Results for point defects in crystals that contain sulfur: defect formation energy and maximum shift of a host atom

For 10 point defects in crystals that contain sulfur, the following table gives the defect formation energy and maximum shift of a host atom as calculated with PET-MAD-S 1.6+D3(BJ) in UPET 0.3.1.

```
crystal     crystal structure                                                                   defect  defect formation energy (eV)  max. shift of a host atom (Å)
ZrSeS                    C2/m                                       S-on-Se antisite, cell of 36 atoms                        -0.462                          0.030
TiSn2Se3S3               P3m1                         Se-on-S antisite (site 2 of 3), cell of 36 atoms                         0.264                          0.033
WTeS                    P-3m1  Te vacancy, −2.25% biaxial strain in the (0001) plane, cell of 23 atoms                         1.533                          0.050
W3MoSe7S                 P3m1                         S-on-Se antisite (site 7 of 7), cell of 36 atoms                        -0.490                          0.055
GeS2                    I-42d                                        Li interstitial, cell of 31 atoms                        -2.365                          0.120
Sn2SeS3                  P3m1                                         H interstitial, cell of 25 atoms                         0.364                          0.133
AgAsS2                    R-3                                        Ag interstitial, cell of 25 atoms                         1.156                          0.186
Mg3Zn2S5               I4/mmm                               Mg vacancy (site 2 of 2), cell of 49 atoms                         5.085                          0.220
Al2SeS                  P-6m2                                              S vacancy, cell of 31 atoms                         4.388                          0.224
Ga4Te2SeS                P3m1                        Ga-on-Te antisite (site 1 of 2), cell of 32 atoms                         2.823                          0.318
```

In most cases, a crystal with a larger maximum shift of a host atom also has a higher defect formation energy. An exception is the Li interstitial in GeS2: its maximum shift of a host atom of 0.120 Å is larger than that of the Se-on-S antisite in TiSn2Se3S3 (0.033 Å), while its defect formation energy of -2.365 eV is lower than that of the Se-on-S antisite in TiSn2Se3S3 (0.264 eV). The same happens for the H interstitial in Sn2SeS3 and the Te vacancy in WTeS. Here the H interstitial in Sn2SeS3 has the larger maximum shift of a host atom of the two, 0.133 Å against 0.050 Å for the Te vacancy in WTeS, and yet its defect formation energy is lower, at 0.364 eV compared with 1.533 eV. The Mg vacancy in Mg3Zn2S5 has the highest defect formation energy in the table, 5.085 eV, and the Li interstitial in GeS2 has the lowest, -2.365 eV.